# Calculated electronic permittivity and minimum direct gap of crystals of two elements

For 10 crystals of two elements, the table gives electronic permittivity and minimum direct gap as calculated with r2SCAN+D3(BJ) in the unnamed code. Only the formula is needed for the mean atomic mass, so this column is not a calculated result.

| crystal | structure | mean atomic mass (u) | electronic relative permittivity | minimum direct gap (eV) |
|---|---|---|---|---|
| AsCl5 | P2_1/c | 42.0 | 2.94 | 1.9 |
| Li2O | antifluorite | 10.0 | 2.73 | 6.4 |
| CdS | P6_3mc | 72.2 | 5.46 | 1.6 |
| GeO2 | Pbcn | 34.9 | 4.08 | 2.9 |
| In2O3 | R-3c | 55.5 | 4.44 | 1.9 |
| GaP | zinc blende | 50.3 | 9.29 | 2.5 |
| ZnSe | zinc blende | 72.2 | 6.39 | 1.9 |
| Ge3N4 | P6_3/m | 39.1 | 4.75 | 2.7 |
| Y2O3 | P-3m1 | 45.2 | 4.12 | 5.3 |
| TeO3 | R-3c | 43.9 | 4.51 | 2.1 |

Looking at the electronic permittivity alone, the range runs from 2.73 for Li2O to 9.29 for GaP. In most cases, the electronic permittivity is higher where the mean atomic mass is higher. Against the trend, the electronic permittivity of Y2O3 (4.12) is lower than that of Ge3N4 (4.75), even though the mean atomic mass of Y2O3 is higher, 45.2 u against 39.1 u. In CdS versus GaP the tendency breaks down too. Although CdS has the higher mean atomic mass, at 72.2 u against 50.3 u, the electronic permittivity of CdS (5.46) is lower than that of GaP (9.29). Taking the 5 crystals that contain oxygen as one group, their mean electronic permittivity is 3.98, against 5.77 for the rest.